Values of Debye temperature, refractive index and bulk modulus for a set of crystals that contain aluminium

Each row of the table is one of 10 crystals that contain aluminium. The Debye temperature, refractive index and bulk modulus are given for each. The calculations used PBEsol and were run in VASP.

```
crystal	elastic Debye temperature (K)	long-wavelength refractive index	bulk modulus (GPa)
AlBO3 (R-3c)	1044.27	1.803	216.8
YSc2Al3N6 (C2/m)	843.93	2.841	209.6
GaAl3N4 (Pm)	808.06	2.199	199.2
ScAl5N6 (P3m1)	768.13	2.256	188.5
YScAlInO6 (R3)	568.50	2.119	167.3
Al5GaAs3P3 (P3m1)	427.58	3.060	78.6
Al5As3P2 (I-4m2)	428.43	3.006	78.0
AlInP2 (P3m1)	369.80	3.062	75.6
Al6As5P (P3m1)	399.84	3.057	74.6
CaAlAsO (P6_3mc)	433.85	2.584	71.9
```

Start with the extremes. AlInP2 has the highest refractive index in the table, at 3.062. AlBO3 has the lowest, at 1.803. The Debye temperature and the refractive index tend to move in opposite directions in this table. A crystal with a higher Debye temperature will most often have a lower refractive index. A few may break the pattern. The trend does not hold for every pair. Compare YSc2Al3N6 with YScAlInO6. The Debye temperature of YSc2Al3N6 is 843.93 K, that of YScAlInO6 is 568.50 K. But the refractive index of YSc2Al3N6 is higher, at 2.841 against 2.119. The mean refractive index is 3.046 for the 4 crystals that contain phosphorus. It is 2.300 for the others in the table.